### How crystals that contain selenium compare in band gap and effective electron mass

For 12 crystals that contain selenium, we calculate the band gap and effective electron mass with LDA, running the calculations in CP2K, and collect the results in the table below. We take the structures as relaxed with PBE+D3(BJ) and do not relax them again. One column, the mean atomic mass, stands apart: the formula determines it, not the calculations. Calculations with LDA usually underestimate band gaps compared with measurement.

```
crystal               band gap (eV)  mean atomic mass (u)  electron mass (mₑ)
Ga6In6TeSe9S2 (P31m)          0.322                  83.7                0.07
In2SeS (P6_3mc)               0.324                  85.2                0.08
Sn2SeS3 (Pmc2_1)              0.486                  68.8                0.29
Sb8SeS11 (Pm)                 0.976                  70.3                0.45
AlGa9In2Se3S9 (P31m)          0.992                  58.7                0.15
AlAsSe2S2 (P-4)               1.028                  54.0                0.69
As4Se2S2Br3Cl (Pm)            1.046                  66.4                0.32
As4Se2S2BrCl3 (Pm)            1.112                  59.0                0.37
Al2AsPSe4S4 (P-4)             1.136                  50.3                0.99
Al2Ga9InSe3S9 (P31m)          1.137                  55.1                0.17
Al2AsPSe4S4 (P2)              1.139                  50.3                0.67
AlPSe2S2 (P-4)                1.450                  46.7                0.76
```

The table shows an opposing tendency: a larger effective electron mass usually goes with a lower mean atomic mass. With an effective electron mass of 0.45 mₑ, Sb8SeS11 outranks AlGa9In2Se3S9 at 0.15 mₑ. Its mean atomic mass, however, comes out higher: 70.3 u for Sb8SeS11 against 58.7 u for AlGa9In2Se3S9. The mean effective electron mass reaches 0.81 mₑ in the 3 crystals that contain phosphorus and 0.29 mₑ in the remaining crystals.